### Films with (100) faces: surface energy and mean nearest-neighbour distance

The table below lists the surface energy and mean nearest-neighbour distance of 8 films with (100) faces. All values were calculated with PBEsol in VASP 6.6.1.

| crystal | crystal structure | film | surface energy (J/m²) | mean nearest-neighbour distance (Å) |
|---|---|---|---|---|
| NiCu6(100) | C2/m | 8.3 Å | 1.843 | 2.449 |
| Sn(100) | I4/mmm | 7.9 Å | 0.628 | 3.197 |
| Pb3TeSeS(100) | I4mm | 6.5 Å | 0.426 | 2.784 |
| In6Sn(100) | C2/m | 11.2 Å | 0.505 | 3.173 |
| HfTiN(100) | Cmmm | 13.9 Å | 2.304 | 2.108 |
| TaMoN2(100) | Imm2 | 4.3 Å | 2.909 | 2.098 |
| ZrSeO(100) | P4/nmm | 5.5 Å | 1.129 | 2.306 |
| RuAsN(100) | Pmn2_1 | 7.1 Å | 1.693 | 1.938 |

Among these crystals, Pb3TeSeS(100) had the lowest surface energy (0.426 J/m²) and TaMoN2(100) the highest (2.909 J/m²). A tendency was apparent for the mean nearest-neighbour distance to be smaller in crystals whose surface energy was higher. This did not hold for Sn(100) and Pb3TeSeS(100). The surface energy of Sn(100), 0.628 J/m², exceeded that of Pb3TeSeS(100), 0.426 J/m², but the mean nearest-neighbour distance of Sn(100) was larger, at 3.197 Å against 2.784 Å. Separating the 3 crystals that contain nitrogen from the others gave a mean surface energy of 2.302 J/m² for the former and 0.906 J/m² for the latter.